This table contains 7 phosphorus-doped crystals. Their maximum gap near the Fermi level and distance to the site's neighbours were computed with HSE06 in the unnamed plane-wave code.

| crystal | crystal structure | defect | max. gap near the Fermi level (eV) | mean distance to neighbours (Å) |
|---|---|---|---|---|
| PbTe | rock salt | P-doped, cell of 32 atoms | 1.27 | 3.132 |
| Y2O3 | P-3m1 | P-doped, cell of 45 atoms | 2.69 | 2.724 |
| Si6Ge3Sn | Imm2 | P-doped, cell of 30 atoms | 0.20 | 2.360 |
| ZnAl2O4 | spinel | P-doped, cell of 28 atoms | 2.49 | 2.268 |
| YVO4 | I4_1/a | P-doped, cell of 24 atoms | 1.57 | 2.166 |
| BeO | P4_2/mnm | P-doped, cell of 32 atoms | 3.70 | 2.001 |
| GeO2 | P3_121 | P-doped, cell of 27 atoms | 5.04 | 1.540 |

The maximum gap near the Fermi level ranges from 0.20 eV for P-doped Si6Ge3Sn to 5.04 eV for P-doped GeO2. As a rule, crystals whose distance to the site's neighbours is larger have a smaller maximum gap near the Fermi level. The tendency is not followed by P-doped Y2O3 and P-doped YVO4. Although the distance to the site's neighbours of P-doped Y2O3 is larger (2.724 Å against 2.166 Å), its maximum gap near the Fermi level is larger than that of P-doped YVO4 (2.69 eV against 1.57 eV).